### Table of c-axis phonon-limited resistivities at 300 K for crystals of two elements

The table below lists the c-axis phonon-limited resistivities at 300 K of 11 crystals of two elements, calculated with PBEsol in the unnamed code. Note on the mean atomic mass: it follows from the composition and is not an output of the calculations.

```
crystal           mean atomic mass (u)  c-axis phonon-limited resistivity at 300 K (μΩ cm)
NbSi2 (I4/mmm)                    49.7                                                  14
InCu2 (P4/nmm)                    80.6                                                   5
VGe2 (P6_222)                     65.4                                                  52
VRh3 (P6_3/mmc)                   89.9                                                  10
MoGe2 (I4/mmm)                    80.4                                                  20
SrGa2 (P6/mmm)                    75.7                                                  57
Ti2C (CdI2 type)                  35.9                                                  39
NbMo2 (I4/mmm)                    94.9                                                   5
Ta2Co (I4/mcm)                   140.3                                                  40
CuMo (P4/mmm)                     79.7                                                  25
LaI (NiAs type)                  132.9                                                  60
```

The mean c-axis phonon-limited resistivity at 300 K is 17 μΩ cm among the 3 crystals that contain molybdenum and 35 μΩ cm among the rest. Within this set, knowing the c-axis phonon-limited resistivity at 300 K of a crystal says little about its mean atomic mass.